The table below lists 19 crystals of space group Im-3m with their Grüneisen parameter, mean nearest-neighbour distance and Debye temperature. All values were calculated with PET-OMAD-S in UPET.

| crystal | Grüneisen parameter at 300 K | mean nearest-neighbour distance (Å) | elastic Debye temperature (K) |
|---|---|---|---|
| Al4Ni3Os | 1.884 | 2.5148 | 470.52 |
| Al4CoRu3 | 1.778 | 2.5476 | 534.53 |
| Al4CoOs3 | 1.776 | 2.5642 | 435.95 |
| Ti4Be3Ru | 1.415 | 2.5664 | 488.83 |
| Al4NiOs3 | 1.802 | 2.5700 | 432.14 |
| Ti4Fe3Re | 1.664 | 2.5707 | 445.32 |
| Al4Rh3Ir | 1.945 | 2.5764 | 461.37 |
| Ti3Ru4Si | 1.841 | 2.6019 | 530.63 |
| Li3ScPd4 | 1.874 | 2.6289 | 295.21 |
| Ti4FeRe3 | 1.649 | 2.6416 | 349.74 |
| Mg4AuRh3 | 1.881 | 2.6962 | 339.80 |
| ScZr3Ru4 | 1.681 | 2.7808 | 387.53 |
| Sc4AgRh3 | 1.884 | 2.7947 | 304.94 |
| Sc4Cu3Ag | 1.692 | 2.8215 | 332.75 |
| Mg4AgAu3 | 2.293 | 2.8223 | 233.89 |
| Ta7W | 1.985 | 2.8246 | 156.24 |
| Nb7Au | 1.777 | 2.8250 | 290.37 |
| Sc4Ag3Rh | 2.144 | 2.8797 | 297.38 |
| YSc3Ag4 | 1.941 | 2.9746 | 257.98 |

In most cases, the crystal with the higher Debye temperature has the smaller mean nearest-neighbour distance. An exception: Ti3Ru4Si has a Debye temperature of 530.63 K and Al4CoOs3 one of 435.95 K, so the Debye temperature of Ti3Ru4Si is higher. Even so, the mean nearest-neighbour distance of Ti3Ru4Si (2.6019 Å) is larger than that of Al4CoOs3 (2.5642 Å). Of all crystals here, Ta7W comes out with the lowest Debye temperature, 156.24 K. At the other end is Al4CoRu3, with 534.53 K.